# A comparison of shear modulus and formation energy in crystals of four elements

Using the unnamed code with PBE+D3(BJ)-ATM, the shear modulus and formation energy were calculated for 6 crystals of four elements, and the results are collected in the table below.

<table>
<tr><th>crystal</th><th>shear modulus (GPa)</th><th>formation energy (eV/atom)</th></tr>
<tr><td>Ba2ZrHfO6 (P4/mmm)</td><td>98.59</td><td>−3.39</td></tr>
<tr><td>Ba2ZrSnO6 (P4/mmm)</td><td>93.43</td><td>−2.84</td></tr>
<tr><td>AlGaIn2O6 (P-6m2)</td><td>81.04</td><td>−2.03</td></tr>
<tr><td>ZrTiSe2S2 (P3m1)</td><td>25.79</td><td>−1.37</td></tr>
<tr><td>AlGaIn2S6 (P-6m2)</td><td>29.79</td><td>−0.73</td></tr>
<tr><td>AlGaIn2Se6 (P-6m2)</td><td>19.12</td><td>−0.46</td></tr>
</table>

The shear modulus ranges from 19.12 GPa for AlGaIn2Se6 up to 98.59 GPa for Ba2ZrHfO6. Crystals with a higher shear modulus mostly have a lower formation energy, although this is a tendency and not a strict rule. An exception is AlGaIn2S6: its shear modulus is higher than that of ZrTiSe2S2 (29.79 GPa against 25.79 GPa), yet its formation energy is higher (−0.73 eV/atom against −1.37 eV/atom). The series AlGaIn2O6 81.04 GPa, AlGaIn2S6 29.79 GPa, AlGaIn2Se6 19.12 GPa changes only one element, which moves down a group of the periodic table. The shear modulus decreases at each step. The mean shear modulus is 91.02 GPa for the 3 crystals that contain oxygen and 24.90 GPa for the others.